# Point defects in crystals that contain aluminium and their computed density of states near the Fermi level, change in volume per atom and distance to the site's neighbours

Here we have 11 point defects in crystals that contain aluminium. Their density of states near the Fermi level, change in volume per atom and distance to the site's neighbours were computed with PBE, using the unnamed code.

```
crystal     crystal structure                      defect  DOS within 0.4 eV of the Fermi level (states/eV per atom)  change in volume (%)  mean distance to neighbours (Å)
Al2In6AsN7                 Cm  Pb-doped, cell of 32 atoms                                                        0.1                 1.513                             2.33
AlGaAsN                  Pmm2                     12.5% C                                                        0.2                 0.444                             2.03
Al13Os4                  C2/m                    3.85% Sn                                                        0.2                 1.324                             2.93
MgAlAu2              P6_3/mmc  Zn-doped, cell of 32 atoms                                                        0.2                 0.086                             2.69
Al5Mo                    R-3c                      10% Ga                                                        0.3                 0.326                             2.81
Ta3AlC2              P6_3/mmc                    16.7% Fe                                                        0.3                −0.079                             2.97
TiAl3                  I4/mmm  Ta-doped, cell of 32 atoms                                                        0.4                 0.087                             2.83
Nb3Al8                   C2/m  Ge-doped, cell of 33 atoms                                                        0.4                 0.046                             2.85
Y2AlSi2                  Immm                      10% Ga                                                        0.5                 0.745                             2.57
TiTaAl8                  P2/m   B-doped, cell of 40 atoms                                                        0.5                −0.510                             2.94
Mn2AlB2                  Cmmm  Mo-doped, cell of 25 atoms                                                        0.6                 2.879                             2.24
```

As a rule, crystals with a larger change in volume per atom here have a smaller distance to the site's neighbours, though not every pair follows it. Look at Al13Os4 with 3.85% Sn and Zn-doped MgAlAu2 to see that the rule is not strict: Al13Os4 with 3.85% Sn has a larger change in volume per atom (1.324 % against 0.086 %), but a larger distance to the site's neighbours (2.93 Å against 2.69 Å). The distance to the site's neighbours runs from 2.03 Å for AlGaAsN with 12.5% C up to 2.97 Å for Ta3AlC2 with 16.7% Fe.